Listed in this table are 8 films with (11-20) faces, together with their surface energy and mean nearest-neighbour distance. All values were calculated with PET-OMAD-S+D3(BJ) using UPET 0.3.1.

| crystal | crystal structure | film | surface energy (J/m²) | mean nearest-neighbour distance (Å) |
|---|---|---|---|---|
| AlGa4Sb5(11-20) | R3m | 8.7 Å | 0.8 | 2.6249 |
| Cd2PI(11-20) | P3m1 | 10.9 Å | 0.5 | 2.5488 |
| Al2SbP(11-20) | R3m | 6.2 Å | 1.0 | 2.4118 |
| Ga5AsP4(11-20) | R3m | 7.8 Å | 1.1 | 2.3280 |
| GaAlP2(11-20) | P3m1 | 7.6 Å | 1.2 | 2.3159 |
| Al2CS(11-20) | R3m | 8.7 Å | 1.6 | 1.9960 |
| AlGaPN(11-20) | P3m1 | 6.9 Å | 0.8 | 1.9745 |
| GaAlN2(11-20) | P3m1 | 4.8 Å | 2.6 | 1.8407 |

Crystals with a larger mean nearest-neighbour distance tend, on the whole, to have a lower surface energy. The tendency does not hold for Ga5AsP4(11-20) and AlGaPN(11-20). With a mean nearest-neighbour distance of 2.3280 Å, Ga5AsP4(11-20) lies above AlGaPN(11-20) at 1.9745 Å, yet the surface energy of Ga5AsP4(11-20) is higher, with 1.1 J/m² against 0.8 J/m². The highest surface energy in the table belongs to GaAlN2(11-20) (2.6 J/m²). The lowest is that of Cd2PI(11-20) (0.5 J/m²). Averaged over the 5 crystals that contain phosphorus, the surface energy amounts to 0.9 J/m². For the others, the average is 1.7 J/m².